Computed ionisation energy and minimum direct gap for films that contain zinc

I calculated the ionisation energy and minimum direct gap of 10 films that contain zinc with LDA, running SIESTA 5.4.2, and set out the values in the table below. I did not relax the structures with the method used for the properties but beforehand, with PBE.

```
crystal,crystal structure,film,ionisation energy (eV),minimum direct gap (eV)
YZnAsO(100),P4/nmm,4.0 Å,4.4,1.209
Mg7Zn2O9(110),–,"14 Å, Zn at the surface",5.5,1.252
Zn5TeSe4(100),I-4m2,6.2 Å,5.5,1.698
ZnSiN2(11-20),R3m,7.7 Å,5.7,1.299
ZnGeN2(11-20),R3m,8.1 Å,5.8,0.412
ZnTe(11-20),wurtzite,4.3 Å,5.9,2.963
Zn4CdSe5(100),I-4m2,4.1 Å,5.9,2.346
Zn2SeS(11-20),–,"8 Å, S at the surface",6.3,2.278
Zn4SeS3(010),Cm,3.9 Å,6.4,3.050
ZnGeO3(11-20),R-3,5.0 Å,7.4,1.891
```

There is a tendency, though not a strict one, for the ionisation energy to increase with the minimum direct gap. A counterexample: ZnTe(11-20) (minimum direct gap 2.963 eV, ionisation energy 5.9 eV) and ZnGeO3(11-20) (minimum direct gap 1.891 eV, ionisation energy 7.4 eV). The minimum direct gap of ZnTe(11-20) is larger, yet its ionisation energy is lower. The largest minimum direct gap in the table belongs to Zn4SeS3(010) and the smallest to ZnGeN2(11-20). I have separated the 4 crystals that contain selenium from the rest. Their mean minimum direct gap is 2.343 eV, against 1.504 eV for the others.